The table below collects the calculated bulk modulus and estimated Vickers hardness of 10 crystals that contain tin, obtained with r2SCAN in VASP.

\begin{tabular}{lrrr}
\hline
crystal & structure & bulk modulus (GPa) & estimated Vickers hardness (GPa) \\
\hline
Si13Sn & R3 & 92 & 10 \\
Si6GeSn & Cm & 85 & 9 \\
Si4Ge3Sn & P-43m & 78 & 8 \\
Si3Sn & Fmm2 & 72 & 6 \\
Si5Sn3 & P-43m & 71 & 7 \\
SiGe2Sn & P-4m2 & 68 & 7 \\
SiSn & P6\_3mc & 64 & 6 \\
SiSn & I2\_12\_12\_1 & 64 & 6 \\
SiSn & R-3m & 56 & 4 \\
GeSn & Pmma & 54 & 5 \\
\hline
\end{tabular}

Across the table, the bulk modulus is highest for Si13Sn (92 GPa) and lowest for GeSn (54 GPa). As a rule, the bulk modulus tends to be higher where the estimated Vickers hardness is higher. Against this tendency, SiGe2Sn has a higher estimated Vickers hardness than Si3Sn (7 GPa against 6 GPa) but a lower bulk modulus (68 GPa against 72 GPa).